**Crystals that contain gold, calculated formation energy, minimum direct gap, effective electron mass and mean nearest-neighbour distance**

Calculated with rev-vdW-DF2 in VASP 6.6.1: formation energy, minimum direct gap, effective electron mass and mean nearest-neighbour distance for 7 crystals that contain gold.

```
crystal,structure,formation energy (eV/atom),minimum direct gap (eV),electron mass (mₑ),mean nearest-neighbour distance (Å)
AuBiF4,Cmmm,-1.60,0.401,0.667,2.30
AuBiCl4,Cmmm,-0.70,0.864,0.441,2.68
AuCl3,P2_1/c,-0.39,1.119,1.769,2.30
AuBr3,P2_1/c,-0.36,0.717,0.973,2.46
AuBiNF,P3m1,-0.01,0.821,0.411,2.21
Au2C2SN2O,Pm,0.10,1.833,0.895,1.46
AuC2N3,Cmcm,0.38,2.189,0.269,1.32
```

Of all entries, AuC2N3 has the highest formation energy, 0.38 eV/atom, and AuBiF4 the lowest formation energy, -1.60 eV/atom. A higher formation energy generally goes with a smaller mean nearest-neighbour distance here, though not in every case.

AuBr3 and AuBiF4 go against this: AuBr3 has the higher formation energy (-0.36 eV/atom against -1.60 eV/atom) but the larger mean nearest-neighbour distance (2.46 Å against 2.30 Å). Crystals that contain nitrogen (3 of them) average 0.16 eV/atom in formation energy. The others average -0.76 eV/atom.